For this screening we calculated the minimum direct gaps of 8 crystals of space group Pm that contain nitrogen using PBE as implemented in SIESTA 5.4.2, and the results are collected in the table. We took structures that had already been relaxed with PBEsol. The mean atomic mass in the table is not a calculated result but follows directly from each formula.

```
crystal,minimum direct gap (eV),mean atomic mass (u)
Ga3InN4,1.07,48
ZrHfSi4N8,2.28,35
HfSi5N8,3.04,31
Sc2GaBN4,1.85,28
Sc4Al3GaN8,0.65,28
ZrSi5N8,2.73,25
TiSi5N8,2.28,21
B8PN7,0.52,13
```

The minimum direct gap spans from 0.52 eV for B8PN7 up to 3.04 eV for HfSi5N8. Across this set, knowing the mean atomic mass of a crystal says little about its minimum direct gap. In the series TiSi5N8 2.28 eV, ZrSi5N8 2.73 eV, HfSi5N8 3.04 eV, only one element changes, moving down its group, and the minimum direct gap rises at every step. Averaged over the 4 crystals that contain silicon, the minimum direct gap is 2.58 eV. For the others it is 1.02 eV. Calculations like these don't tell us whether all of these crystals can actually be made, and some of them exist only on paper.